Below are 14 crystals that contain tungsten. Their formation energy and mean nearest-neighbour distance come from r2SCAN calculations run in GPAW. Mean atomic masses are given for comparison. They follow from the formula and are not an output of the calculations.

| crystal | formation energy (eV/atom) | mean atomic mass (u) | mean nearest-neighbour distance (Å) |
|---|---|---|---|
| PtIrW2 (Pmm2) | −0.26 | 188.75 | 2.742 |
| Ta3NbW4 (Pmmm) | −0.07 | 171.39 | 2.778 |
| GaW3 (Pm-3n) | 0.04 | 155.31 | 2.560 |
| WSb2 (I4/mcm) | 0.37 | 142.45 | 2.881 |
| Nb2PtW (Amm2) | −0.20 | 141.18 | 2.754 |
| WMo (CsCl type) | −0.01 | 139.90 | 2.739 |
| Cu5W (P6_322) | 0.37 | 83.60 | 2.572 |
| NbW2C3 (P-6m2) | −0.16 | 82.77 | 2.093 |
| Cs2WCl6 (Fm-3m) | −1.62 | 73.60 | 2.657 |
| NbW3Si8 (Immm) | −0.33 | 72.43 | 2.625 |
| WMoPb2O8 (I-4) | −2.04 | 68.52 | 1.915 |
| V2W2B3C (Cm) | −0.43 | 64.25 | 2.027 |
| ZnWO4 (P2/c) | −2.15 | 52.20 | 1.864 |
| TiAl6W (Cmmm) | −0.33 | 49.20 | 2.683 |

- Compare Cs2WCl6 and NbW3Si8. Their mean atomic masses nearly match (73.60 u against 72.43 u), while their formation energies are clearly apart (−1.62 eV/atom against −0.33 eV/atom).
- On the whole, the formation energy rises with the mean atomic mass: where the mean atomic mass is higher, the formation energy tends to be higher too.
- This does not hold for PtIrW2 against Cu5W. With 188.75 u its mean atomic mass is higher than the 83.60 u of Cu5W, but its formation energy is lower: −0.26 eV/atom compared with 0.37 eV/atom.